Set: 15 crystals that contain aluminium. Quantities: band gap, elastic constant C44, elastic constant C12 and shear modulus. Source: AM05 calculations in SIESTA.

| crystal | structure | band gap (eV) | C44 (GPa) | C12 (GPa) | shear modulus (GPa) |
|---|---|---|---|---|---|
| AlRh | CsCl type | 0.000 | 124 | 160 | 102.4 |
| AlCo | CsCl type | 0.000 | 155 | 139 | 121.1 |
| AlN | wurtzite | 4.235 | 111 | 134 | 119.1 |
| AlNi | R-3m | 0.000 | 72 | 107 | 70.7 |
| YAlN2 | P4/mmm | 0.418 | 149 | 68 | 140.6 |
| ZnAl4Cu | I422 | 0.000 | 47 | 66 | 56.2 |
| LiAl5S8 | F-43m | 2.107 | 57 | 62 | 39.3 |
| ScAlN2 | P4/mmm | 0.573 | 205 | 58 | 179.6 |
| AlGaIn2As4 | P-42m | 0.247 | 43 | 45 | 33.4 |
| LiAl | Fd-3m | 0.000 | 61 | 41 | 39.0 |
| AlGaSbAs | P3m1 | 0.373 | 28 | 39 | 35.2 |
| AlGaInAs3 | P3m1 | 0.261 | 31 | 38 | 35.9 |
| AlSb | wurtzite | 1.059 | 24 | 36 | 29.4 |
| GaAlSb2 | R3m | 0.358 | 28 | 31 | 31.3 |
| GaAlAs2 | P-4m2 | 1.131 | 53 | 26 | 42.1 |

The shear modulus is highest for ScAlN2 and lowest for AlSb. The two values are 179.6 GPa and 29.4 GPa. In most cases, where the elastic constant C44 is higher, the shear modulus is higher. The trend fails for LiAl against ZnAl4Cu. Elastic constant C44: 61 GPa and 47 GPa. Shear modulus: 39.0 GPa and 56.2 GPa. The shear modulus of LiAl is lower despite the higher elastic constant C44. Split the table by whether the crystals contain nitrogen. The 3 that do have a mean shear modulus of 146.4 GPa. The others have 53.0 GPa. Band gaps calculated with AM05 are usually smaller than measured ones.